Calculations with LDA in SIESTA supply the mean nearest-neighbour distance, transverse speed of sound, density and Poisson's ratio of the 17 crystals of four elements gathered in the following table.

```
crystal,mean nearest-neighbour distance (Å),transverse speed of sound (km/s),density (g/cm³),Poisson's ratio
SrCaTi2O6 (Fm-3m),2.078,5.19,4.69,0.24
Y2GaInN4 (P2/m),2.282,3.21,6.97,0.33
CdHgSeS (Ima2),2.549,1.44,6.66,0.40
YSc2InN4 (P4/mmm),2.258,4.70,5.96,0.23
InAgTeSe (I2_12_12_1),2.630,1.50,6.08,0.39
ZnAl4CdO8 (F-43m),1.924,4.04,5.01,0.32
Mg2SiGeAs4 (I-4),2.428,2.61,3.91,0.31
CdHgSeS (I-4m2),2.551,1.42,6.66,0.40
YSc2InN4 (I-4m2),2.222,4.70,5.98,0.23
LiCoIrSi (F-43m),2.411,3.32,11.02,0.27
Ca2WMoO8 (I-4),1.885,2.28,5.56,0.37
Ca2MgSbN (P4/mmm),2.457,3.89,4.06,0.18
SrMo2PbO8 (I-4),1.906,2.30,6.07,0.33
ZnGa4CdO8 (F-43m),1.988,3.26,6.48,0.34
Hf4CoIr3Sb4 (P-43m),2.626,2.51,13.06,0.31
Ba2ZrSnO6 (P4/mmm),2.228,3.93,6.83,0.24
MgCdGe2As4 (I-4),2.483,2.35,4.91,0.31
```

Splitting the table, the 3 crystals that contain selenium average 0.40 in Poisson's ratio, and the rest 0.29. A higher Poisson's ratio is, for the most part, accompanied by a lower transverse speed of sound.

An exception appears with ZnGa4CdO8 and MgCdGe2As4. Although ZnGa4CdO8 has the higher Poisson's ratio (0.34 against 0.31), its transverse speed of sound of 3.26 km/s is higher than the 2.35 km/s of MgCdGe2As4. SrCaTi2O6 and Ca2MgSbN likewise run against the tendency, since SrCaTi2O6 combines a higher Poisson's ratio (0.24 versus 0.18 for Ca2MgSbN) with a transverse speed of sound of 5.19 km/s, which is higher than the 3.89 km/s found for Ca2MgSbN.